### Mean nearest-neighbour distance and work function of films with (0001) faces

PBE calculations in SIESTA give the mean nearest-neighbour distance and work function of the 12 films with (0001) faces listed here.

```
crystal           crystal structure                     film  mean nearest-neighbour distance (Å)  work function (eV)
AlAg(0001)                        –  10 Å, Al at the surface                               2.8649                3.96
CuAu2(0001)                   P-3m1                    6.7 Å                               2.6907                5.03
Ti(0001)                        hcp                   16.2 Å                               2.7990                3.79
Rh3W(0001)                 P6_3/mmc                    8.7 Å                               2.6041                5.00
Ga2Pt2Ge(0001)                    –  10 Å, Ge at the surface                               2.6196                4.40
Al(0001)                   P6_3/mmc                   16.2 Å                               2.8442                3.86
Zr3N2(0001)                    R-3c                    5.2 Å                               2.1153                4.03
Ga2InPt2(0001)                    –  10 Å, In at the surface                               2.6161                3.56
Ca2LaY(0001)                      –   9 Å, Ca at the surface                               3.5543                1.78
In(0001)                       R-3m                   22.7 Å                               3.3463                3.63
Sc2Se2O(0001)                     –   7 Å, Se at the surface                               2.4251                4.81
Mg15Cd2Ag3(0001)                  –  12 Å, Cd at the surface                               3.0249                3.51
```

The largest work function in the table belongs to CuAu2(0001), 5.03 eV, the smallest to Ca2LaY(0001), 1.78 eV. In most cases, the crystals with the larger work function have the smaller mean nearest-neighbour distance. AlAg(0001) and Ga2InPt2(0001) run against this: AlAg(0001) has the larger work function (3.96 eV against 3.56 eV), yet its mean nearest-neighbour distance is larger (2.8649 Å against 2.6161 Å).